**Comparison of gap between filled and empty levels and change in volume per atom across chlorine-doped crystals that contain fluorine**

For 7 chlorine-doped crystals that contain fluorine, the gap between filled and empty levels and change in volume per atom were calculated with r2SCAN, using VASP, and the results are collected in the following table.

```
crystal     crystal structure                      defect  gap between filled and empty levels (eV)  change in volume (%)
Al2GaF9                  Cmmm  Cl-doped, cell of 24 atoms                                       5.4                  4.50
RbF                 rock salt  Cl-doped, cell of 32 atoms                                       6.0                  4.11
CsBe2BO3F2                R32  Cl-doped, cell of 36 atoms                                       0.2                  3.22
CaCrF4                 I4/mcm  Cl-doped, cell of 24 atoms                                       1.8                  4.96
Rb2SiF6                 Fm-3m  Cl-doped, cell of 36 atoms                                       7.0                  3.38
LiF                  wurtzite  Cl-doped, cell of 36 atoms                                       7.5                  4.39
BaBrF                  P4/nmm  Cl-doped, cell of 24 atoms                                       5.5                 -0.95
```

When the gap between filled and empty levels is compared with the change in volume per atom, no consistent pattern is found for these crystals. The crystals Cl-doped Al2GaF9 and Cl-doped BaBrF have nearly the same gap between filled and empty levels (5.4 eV and 5.5 eV), yet their values of change in volume per atom differ clearly: 4.50 % against -0.95 %. The gap between filled and empty levels ranges from 0.2 eV for Cl-doped CsBe2BO3F2 to 7.5 eV for Cl-doped LiF.